## Calculated maximum shift of a host atom and density of states near the Fermi level of point defects in crystals that contain carbon

For 14 point defects in crystals that contain carbon, the maximum shift of a host atom and density of states near the Fermi level were calculated with PBE using VASP 6.6.1. The results are collected in the following table.

```
crystal	crystal structure	defect	max. shift of a host atom (Å)	DOS within 0.4 eV of the Fermi level (states/eV per atom)
Ti2InC	P6_3/mmc	Ti-on-In antisite, cell of 32 atoms	0.024	0.560
Hf2Mo2C3	R3m	B interstitial, cell of 29 atoms	0.151	0.463
TaC	P3m1	Ta interstitial, cell of 31 atoms	0.431	0.382
Ti3NbCN3	R3m	Ti vacancy (site 1 of 3), cell of 31 atoms	0.092	0.368
HfNbCN	P4/mmm	N vacancy, cell of 31 atoms	0.051	0.365
HfTaC2	P-6m2	C vacancy (next to 2 Hf and 3 Ta), cell of 31 atoms	0.060	0.345
HfTaAlC	P-3m1	Al-on-Ta antisite, cell of 32 atoms	0.035	0.339
NbC	rock salt	N interstitial, cell of 33 atoms	0.223	0.335
Ti2CN	R-3m	C-on-N antisite, cell of 28 atoms	0.011	0.298
TaNbC2	R-3m	Ta vacancy, cell of 27 atoms	0.118	0.293
Hf2Ta3C5	C2/m	C vacancy (site 1 of 3), cell of 29 atoms	0.133	0.274
ZrTaC2	P4/mmm	Zr vacancy, cell of 31 atoms	0.049	0.270
Hf4CN3	Pm-3m	Hf vacancy (next to 6 N), cell of 31 atoms	0.085	0.222
SiC	Imm2	C-on-Si antisite (site 1 of 3), cell of 30 atoms	0.426	0.050
```

No clear relation between the maximum shift of a host atom and the density of states near the Fermi level is apparent in this table. With values of 0.431 Å and 0.426 Å, the Ta interstitial in TaC and the C-on-Si antisite in SiC hardly differ in maximum shift of a host atom. Their density of states near the Fermi level, however, is 0.382 states/eV per atom and 0.050 states/eV per atom respectively.